For 18 crystals of two elements, the densities of states near the Fermi level were calculated with MS2. The calculations were performed with GPAW 26.7.0, and the results are collected in the table. The geometries were not relaxed in these calculations but had been optimized earlier with PBE. Unlike the other columns, the mean atomic mass is not obtained from the calculations but from the formula of each crystal.

| crystal | structure | DOS within 0.2 eV of the Fermi level (states/eV per atom) | mean atomic mass (u) |
|---|---|---|---|
| ZnPt | P4/mmm | 0.227 | 130.23 |
| NaIn | Fd-3m | 0.245 | 68.91 |
| CuAu | P4/mmm | 0.295 | 130.26 |
| GaBi | P4/nmm | 0.312 | 139.35 |
| TiSi2 | Fddd | 0.352 | 34.68 |
| TiGe2 | Fddd | 0.354 | 64.38 |
| NaTl | Fd-3m | 0.367 | 113.69 |
| NbN | rock salt | 0.433 | 53.46 |
| Au2Sb | P4/nmm | 0.440 | 171.90 |
| CoCu | R-3m | 0.456 | 61.24 |
| Al2Pb | Immm | 0.474 | 87.05 |
| In4Pd | Ccce | 0.500 | 113.14 |
| LaS | rock salt | 0.548 | 85.48 |
| FeS | NiAs type | 0.595 | 43.95 |
| VH | rock salt | 0.799 | 25.98 |
| RhIr | Pmmm | 1.079 | 147.56 |
| NbW3 | Cu3Au type | 1.472 | 161.11 |
| CoO | rock salt | 2.207 | 37.47 |

The mean atomic mass does not follow the density of states near the Fermi level in any clear way for these crystals. The density of states near the Fermi level of NbN is 0.433 states/eV per atom, close to the 0.440 states/eV per atom of Au2Sb, whereas the mean atomic mass is 53.46 u for NbN and 171.90 u for Au2Sb. With 2.207 states/eV per atom, CoO has the highest density of states near the Fermi level of all crystals in the table, whereas the density of states near the Fermi level of ZnPt is lowest, at 0.227 states/eV per atom.